Results for point defects in crystals that contain aluminium, density of states near the Fermi level and distance to the site's neighbours

The table below lists density of states near the Fermi level and distance to the site's neighbours for 9 point defects in crystals that contain aluminium, all calculated with r2SCAN in the unnamed plane-wave code.

<table>
<tr><th>crystal</th><th>crystal structure</th><th>defect</th><th>DOS within 0.4 eV of the Fermi level (states/eV per atom)</th><th>mean distance to neighbours (Å)</th></tr>
<tr><td>La3AlO</td><td>Pm-3m</td><td>S-doped, cell of 40 atoms</td><td>0.67</td><td>2.70</td></tr>
<tr><td>AlTlNi6N2</td><td>P4/mmm</td><td>16.7% Zn</td><td>0.54</td><td>2.04</td></tr>
<tr><td>Al3CoNi2</td><td>P-3m1</td><td>25% Au</td><td>0.54</td><td>2.61</td></tr>
<tr><td>AlIr</td><td>CsCl type</td><td>3.12% Pb</td><td>0.39</td><td>2.69</td></tr>
<tr><td>Al2Cu</td><td>I4/mcm</td><td>12.5% Nb</td><td>0.36</td><td>2.66</td></tr>
<tr><td>AlCu</td><td>WC type</td><td>In-doped, cell of 36 atoms</td><td>0.30</td><td>2.79</td></tr>
<tr><td>Al5Mo</td><td>R-3c</td><td>As-doped, cell of 48 atoms</td><td>0.27</td><td>2.80</td></tr>
<tr><td>Ti4AlRu5</td><td>P4/mmm</td><td>25% Hf</td><td>0.26</td><td>2.90</td></tr>
<tr><td>AlPt</td><td>P2_13</td><td>Ga-doped, cell of 32 atoms</td><td>0.19</td><td>2.73</td></tr>
</table>

Mostly, the crystals with a higher density of states near the Fermi level show a smaller distance to the site's neighbours. Not every crystal follows the trend. For S-doped La3AlO the density of states near the Fermi level is 0.67 states/eV per atom, higher than the 0.36 states/eV per atom of Al2Cu with 12.5% Nb, and still its distance to the site's neighbours (2.70 Å) is larger than that of Al2Cu with 12.5% Nb (2.66 Å).